For 7 crystals that contain rhodium, we calculated the minimum optical phonon frequency, elastic constant C12 and density using PET-MAD-S 1.6 as implemented in UPET 0.3.1, and the results are collected here.

| crystal | structure | min. optical phonon at Γ (cm⁻¹) | C12 (GPa) | density (g/cm³) |
|---|---|---|---|---|
| Rb2LiRhBr6 | P-3m1 | 24 | 9 | 4.2 |
| Li2AlRh | F-43m | 230 | 69 | 4.5 |
| Al5RhW2 | P4/mmm | 59 | 154 | 8.5 |
| Li2Ga4PtRh | R-3m | 61 | 73 | 8.8 |
| NbPtRh2 | P4/mmm | 114 | 185 | 13.9 |
| Ta6PtRh | P4/mmm | 57 | 268 | 16.8 |
| PtRhIr2 | P4mm | 84 | 133 | 19.7 |

As a general tendency, the density is higher in crystals whose elastic constant C12 is higher. The trend does not hold for NbPtRh2 and PtRhIr2. Although NbPtRh2 has the higher elastic constant C12 (185 GPa versus 133 GPa), its density of 13.9 g/cm³ is lower than the 19.7 g/cm³ of PtRhIr2. In this set, the elastic constant C12 spans 9 GPa (Rb2LiRhBr6) to 268 GPa (Ta6PtRh).